What follows is a table of 11 crystals of three elements, each given with its volume per atom, elastic constant C33 and Fermi velocity. None of these figures was measured: they come from calculations with PBE, carried out in the unnamed code. PBE usually gives volumes slightly larger than those measured, and therefore densities that are slightly too low.

```
crystal  structure  volume per atom (Å³)  C33 (GPa)  mean Fermi velocity (×10⁵ m/s)
TaNbN2       P-3m1                  10.9      779.9                           4.418
HfWC2       P4/mmm                  11.3      686.0                           7.581
ZrTaN2       P-3m1                  11.7      604.2                           4.820
Ta2SiC      P4/mmm                  14.1      468.0                           6.703
TiWSi2       P-6m2                  15.0      322.7                           4.368
NiPtSn2      P-3m1                  19.2      220.8                           8.041
Pt2SiGe     P4/mmm                  15.4      181.9                           7.437
CuAuSn2      P-3m1                  21.5      141.3                          11.184
ZnNiSn2      P-3m1                  19.7      133.2                           8.438
InAuSn2      P-3m1                  27.5       39.0                           9.054
BSbP2         P3m1                  20.2       13.8                           3.703
```

The elastic constant C33 ranges from 13.8 GPa for BSbP2 to 779.9 GPa for TaNbN2. As a rule, though not without exceptions, the volume per atom falls as the elastic constant C33 rises.

One departure from the rule concerns NiPtSn2 and Pt2SiGe. Although NiPtSn2 has the higher elastic constant C33 (220.8 GPa, compared with 181.9 GPa), its volume per atom of 19.2 Å³ is larger than the 15.4 Å³ of Pt2SiGe. The 3 crystals that contain tantalum have a mean elastic constant C33 of 617.4 GPa, the others one of 217.3 GPa.